We calculated the minimum direct gaps of 12 crystals that contain indium with PBE, using Quantum ESPRESSO. The results are collected in the table. Structure relaxation had been done in advance, with PBEsol. We did not compute the mean atomic mass. It was obtained from the chemical formula.

| crystal | minimum direct gap (eV) | mean atomic mass (u) |
|---|---|---|
| YSc3InN5 (Cm) | 1.303 | 40.86 |
| AlInP2 (R3m) | 1.603 | 50.94 |
| LuGa2InO6 (R3) | 2.752 | 52.52 |
| AlIn2AsP2 (Cm) | 0.931 | 65.58 |
| In2O3 (Pbcn) | 0.997 | 55.53 |
| VInC2 (P6_3mc) | 1.322 | 47.45 |
| ScIn3N4 (R3m) | 0.507 | 55.68 |
| GaIn2P3 (Imm2) | 0.880 | 65.38 |
| YInN2 (Pm) | 1.155 | 57.94 |
| Al2GaIn3Sb6 (P-4m2) | 0.229 | 99.89 |
| ScInN2 (Pm) | 1.628 | 46.95 |
| YIn4N5 (R-3m) | 0.567 | 61.82 |

The minimum direct gap ranged from 0.229 eV for Al2GaIn3Sb6 to 2.752 eV for LuGa2InO6. The mean atomic mass and the minimum direct gap mostly moved in opposite directions: where the mean atomic mass was higher, the minimum direct gap was usually smaller. LuGa2InO6 and YSc3InN5 went against the tendency. The mean atomic mass was higher for LuGa2InO6 (52.52 u) than for YSc3InN5 (40.86 u), while the minimum direct gap of LuGa2InO6 (2.752 eV) was larger than that of YSc3InN5 (1.303 eV).